We computed the densities of states near the Fermi level of 11 crystals that contain carbon with PBE in VASP 6.6.1. The values are listed below. The geometries entering these calculations come from a prior relaxation with r2SCAN. The mean atomic mass is given for reference. It depends only on the formula and was not computed.

```
crystal,structure,mean atomic mass (u),DOS within 0.2 eV of the Fermi level (states/eV per atom)
TiVC,R3m,36.9,0.88
TiBeTeC,I2_12_12_1,49.1,0.57
Ti2Ta2VC5,R-3m,56.9,0.34
Ti5C2N3,C2/m,30.5,0.35
ScNbCS,R3m,45.5,0.30
ZrSi3Ge2C2,Amm2,43.1,0.24
Si3Ge2SnC2,Amm2,46.5,0.22
SiC,NiAs type,20.0,0.10
TiNbC,R3m,50.9,0.76
TiMoC,R3m,51.9,0.74
Zr5C2N3,C2/m,52.2,0.28
```

Among the crystals in the table, TiVC has the highest density of states near the Fermi level (0.88 states/eV per atom) and SiC has the lowest density of states near the Fermi level (0.10 states/eV per atom). Knowing the mean atomic mass of a crystal in this set tells one little about its density of states near the Fermi level. Although the mean atomic mass of TiMoC (51.9 u) is close to that of Zr5C2N3 (52.2 u), the two differ clearly in density of states near the Fermi level, with 0.74 states/eV per atom and 0.28 states/eV per atom.